Table of change in volume per atom and distance to the site's neighbours for point defects in crystals that contain aluminium

Below are the change in volume per atom and distance to the site's neighbours of 10 point defects in crystals that contain aluminium. All values were calculated with GFN1-xTB in tblite 0.8.0.

```
crystal      crystal structure                                           defect  change in volume (%)  mean distance to neighbours (Å)
AlGa2As3                  P3m1                       Be-doped, cell of 36 atoms                  −1.5                           2.3452
Al2In5AsP6                Imm2                                           10% Sn                  −0.4                           2.5392
AlInP2                     R3m                                           25% Sn                  −0.3                           2.5864
Al2Ga3As2P3                R3m                       Zn-doped, cell of 30 atoms                   0.0                           2.5304
GaAlAs2                     Cm                       Si-doped, cell of 36 atoms                   0.1                           2.3722
GaAlP2                     R3m                       Ge-doped, cell of 28 atoms                   0.9                           2.5173
AlGa2As2P                   Cm  16.7% Cd, −1% biaxial strain in the (001) plane                   1.3                           2.6244
AlGa4As4P                  R3m                       Sb-doped, cell of 30 atoms                   1.9                           2.6438
AlAs                  wurtzite                       Se-doped, cell of 36 atoms                   2.3                           2.4758
Al5GaAsP5                   Cm                                            20% S                   2.7                           2.4264
```

The distance to the site's neighbours ranged from 2.3452 Å for Be-doped AlGa2As3 to 2.6438 Å for Sb-doped AlGa4As4P. The distance to the site's neighbours and the change in volume per atom did not appear to be related in any clear way here. Taken as a group, the 7 crystals that contain phosphorus averaged 2.5526 Å in distance to the site's neighbours, the remaining ones 2.3977 Å.